Each row of the table is one of 9 magnesium vacancies, and the columns give its density of states near the Fermi level and maximum shift of a host atom. The numbers were calculated in VASP 6.6.1 with r2SCAN.

```
crystal   crystal structure                                                 defect  DOS within 0.4 eV of the Fermi level (states/eV per atom)  max. shift of a host atom (Å)
LiMg2Pt             Heusler                           Mg vacancy, cell of 31 atoms                                                       0.33                          0.950
Mg3Sb2P4              P-43m                           Mg vacancy, cell of 35 atoms                                                       0.27                          0.921
Mg2Au3                P-3m1                           Mg vacancy, cell of 29 atoms                                                       0.30                          0.428
LaMgNi4               F-43m                           Mg vacancy, cell of 23 atoms                                                       0.84                          0.355
Mg14AgSb              P-6m2  Mg vacancy (next to 2 Ag and 10 Mg), cell of 31 atoms                                                       0.37                          0.287
MgCu2           cubic Laves                           Mg vacancy, cell of 23 atoms                                                       0.34                          0.201
BaMg2              P6_3/mmc            Mg vacancy (12-fold site), cell of 35 atoms                                                       0.78                          0.141
LuMg              CsCl type                           Mg vacancy, cell of 31 atoms                                                       0.89                          0.072
LiMg14Zr               Amm2             Mg vacancy (site 1 of 7), cell of 31 atoms                                                       0.46                          0.044
```

Across the table, a higher density of states near the Fermi level tends to go with a smaller maximum shift of a host atom. The Mg vacancy in LaMgNi4 and the Mg vacancy in MgCu2 go against this tendency. The Mg vacancy in LaMgNi4 has the higher density of states near the Fermi level of the two (0.84 states/eV per atom against 0.34 states/eV per atom), yet its maximum shift of a host atom (0.355 Å) is larger than that of the Mg vacancy in MgCu2 (0.201 Å). The largest maximum shift of a host atom here is that of the Mg vacancy in LiMg2Pt, 0.950 Å, and the smallest is that of the Mg vacancy in LiMg14Zr, 0.044 Å.